## Computed distance to the site's neighbours, change in volume per atom and maximum gap near the Fermi level of point defects in crystals that contain sulfur

The table lists distance to the site's neighbours, change in volume per atom and maximum gap near the Fermi level for 8 point defects in crystals that contain sulfur. We compute every value with rVV10, running the unnamed code.

\begin{tabular}{lrrrrr}
\hline
crystal & crystal structure & defect & mean distance to neighbours (Å) & change in volume (\%) & max. gap near the Fermi level (eV) \\
\hline
WS2 & P6\_3/mmc & Lu-doped, cell of 24 atoms & 2.57 & 3.283 & 0.34 \\
Sb2S3 & Pnma & Br-doped, cell of 40 atoms & 3.05 & 1.429 & 0.98 \\
MoS2 & P6\_3/mmc & Ir-doped, cell of 24 atoms & 2.48 & 0.627 & 0.22 \\
Zr2Sn2SeS7 & P3m1 & 3.57\% Br & 2.85 & 0.501 & 0.24 \\
GeSnS3 & P2\_1/c & Se-doped, cell of 40 atoms & 2.44 & 0.438 & 1.15 \\
SnS2 & P6\_3mc & Hf-doped, cell of 24 atoms & 2.60 & 0.033 & 0.39 \\
Ge8Se7S & Pm & 12.5\% Ga & 2.62 & -0.661 & 0.70 \\
HfS2 & CdI2 type & 12.5\% Ge & 2.83 & -1.927 & 0.28 \\
\hline
\end{tabular}

Knowing the change in volume per atom of a crystal here tells us little about its distance to the site's neighbours.